**Effective hole mass, electronic permittivity, bulk modulus and minimum direct gap for crystals of four elements**

The table lists the effective hole mass, electronic permittivity, bulk modulus and minimum direct gap of 10 crystals of four elements, calculated with PBE in VASP.

| crystal | structure | hole mass (mₑ) | electronic relative permittivity | bulk modulus (GPa) | minimum direct gap (eV) |
|---|---|---|---|---|---|
| GaInB2N4 | P-42m | 0.477 | 6.506 | 221.6 | 1.76 |
| LiTa2AgO6 | Cmmm | 0.905 | 6.118 | 157.7 | 1.65 |
| Sr2TiSnO6 | Fm-3m | 1.131 | 4.943 | 155.4 | 3.05 |
| Y2TaNbO8 | C2 | 1.808 | 4.699 | 142.0 | 3.98 |
| LaScB2O6 | R-3 | 1.882 | 3.688 | 133.2 | 4.64 |
| LuYV2O8 | I-4m2 | 4.243 | 4.260 | 132.4 | 2.85 |
| Sr3CaPtO6 | R-3c | 1.701 | 4.551 | 101.0 | 2.30 |
| HfSiN2O | P2_1 | 2.852 | 3.968 | 93.9 | 3.73 |
| HgWTeO6 | P-42_1m | 1.712 | 4.997 | 41.3 | 2.43 |
| CsRb3H2Br2 | I4/mmm | 1.563 | 2.613 | 11.2 | 3.00 |

Bulk modulus: maximum 221.6 GPa (GaInB2N4), minimum 11.2 GPa (CsRb3H2Br2). Bulk modulus and electronic permittivity mostly rise together: a higher bulk modulus usually means a higher electronic permittivity. Counterexample: LaScB2O6 and HgWTeO6. Bulk modulus: 133.2 GPa and 41.3 GPa. Electronic permittivity: 3.688 and 4.997. So LaScB2O6 has the higher bulk modulus and yet the lower electronic permittivity.